The band gaps of crystals that contain lanthanum

With PBEsol+D3 in SIESTA, the band gaps were calculated for 9 crystals that contain lanthanum. The results are listed in the table. For the structures, an earlier relaxation with PBEsol was used. No calculation gives the mean atomic mass. It is read from the formula.

<table>
<tr><th>crystal</th><th>band gap (eV)</th><th>mean atomic mass (u)</th></tr>
<tr><td>La3Al3N2O6 (Cm)</td><td>2.41</td><td>44.4</td></tr>
<tr><td>LaAl2BiO6 (I-42m)</td><td>2.51</td><td>49.8</td></tr>
<tr><td>LaGaO3 (R-3c)</td><td>3.61</td><td>51.3</td></tr>
<tr><td>LaAlO3 (cubic perovskite)</td><td>3.42</td><td>42.8</td></tr>
<tr><td>KLaSn2O6 (P4/mmm)</td><td>1.26</td><td>51.1</td></tr>
<tr><td>La2AlGaO6 (P4/mmm)</td><td>3.35</td><td>47.1</td></tr>
<tr><td>LaGaO3 (cubic perovskite)</td><td>3.31</td><td>51.3</td></tr>
<tr><td>LaAl2BiO6 (P4/nbm)</td><td>2.88</td><td>49.8</td></tr>
<tr><td>LaAl2BiO6 (P4_2/mcm)</td><td>2.82</td><td>49.8</td></tr>
</table>

The band gap and the mean atomic mass are not related in any clear way here. The band gap ranges from 1.26 eV for KLaSn2O6 to 3.61 eV for LaGaO3 (R-3c).